Films with (001) faces: work function, surface energy, density of states near the Fermi level and mean nearest-neighbour distance

Here are the calculated work function, surface energy, density of states near the Fermi level and mean nearest-neighbour distance of 9 films with (001) faces. Method: WC, run in SIESTA.

| crystal | crystal structure | film | work function (eV) | surface energy (J/m²) | DOS within 0.2 eV of the Fermi level (states/eV per atom) | mean nearest-neighbour distance (Å) |
|---|---|---|---|---|---|---|
| TiAl2(001) | I4_1/amd | 18.1 Å | 4.05 | 1.83 | 0.4 | 2.72 |
| AgW2(001) | Fmmm | 13.9 Å | 5.51 | 4.18 | 0.8 | 2.71 |
| VNi2(001) | Immm | 7.5 Å | 4.47 | 3.40 | 1.4 | 2.46 |
| PdSi(001) | Pnma | 15.4 Å | 4.61 | 1.88 | 0.4 | 2.44 |
| Al2CoNi(001) | P2_1 | 13.7 Å | 4.33 | 2.83 | 0.7 | 2.38 |
| FeCo(001) | Cmme | 7.9 Å | 4.63 | 3.11 | 1.3 | 2.38 |
| MoO2(001) | P4_2/mnm | 4.0 Å | 3.24 | 1.76 | 0.3 | 1.92 |
| VO2(001) | P4_2/mnm | 4.2 Å | 4.57 | 1.78 | 0.4 | 1.80 |
| CrO2(001) | P4_2/mnm | 7.2 Å | 5.81 | 1.91 | 0.1 | 1.78 |

Crystals with a higher surface energy mostly have a higher density of states near the Fermi level as well. The trend fails for CrO2(001) and VO2(001). CrO2(001) has the higher surface energy of the two, 1.91 J/m² against 1.78 J/m². Still, its density of states near the Fermi level is lower, at 0.1 states/eV per atom against 0.4 states/eV per atom. Crystals that contain oxygen (3 of them) average 0.3 states/eV per atom in density of states near the Fermi level, the rest 0.8 states/eV per atom.